The table summarizes PBE results from GPAW for the mean nearest-neighbour distance and surface energy of 12 films with (001) faces.

```
crystal       crystal structure    film  mean nearest-neighbour distance (Å)  surface energy (J/m²)
Sn(001)                  I4/mmm  10.5 Å                                 3.25                    0.4
Mg(001)                     fcc  15.8 Å                                 3.17                    0.7
GaInBi2(001)           P4_2/nmc  14.8 Å                                 3.03                    0.2
KF(001)               rock salt  16.3 Å                                 2.69                    0.2
MgCuAs(001)              P4/nmm   6.3 Å                                 2.69                    0.6
CdAs(001)                  Pbca  12.2 Å                                 2.57                    0.3
Cu(001)                     fcc   5.4 Å                                 2.54                    1.4
WSi2(001)                I4/mmm   3.9 Å                                 2.54                    2.4
PtGe(001)                  Pnma   9.2 Å                                 2.51                    1.1
Fe(001)                     bcc   9.9 Å                                 2.45                    2.5
RuSi(001)                 P2_13   4.7 Å                                 2.40                    2.0
Al2O3(001)                 C2/m  22.0 Å                                 1.80                    1.4
```

A close match in mean nearest-neighbour distance does not guarantee a similar surface energy. For WSi2(001) and PtGe(001), the mean nearest-neighbour distance is 2.54 Å and 2.51 Å, while the surface energy is 2.4 J/m² and 1.1 J/m². In this set the mean nearest-neighbour distance and the surface energy pull in opposite directions: where the mean nearest-neighbour distance is larger, the surface energy is mostly lower. Still, there are departures from the trend, such as Mg(001) and CdAs(001). Here Mg(001) has the larger mean nearest-neighbour distance, at 3.17 Å against 2.57 Å, while its surface energy is higher, at 0.7 J/m² against 0.3 J/m².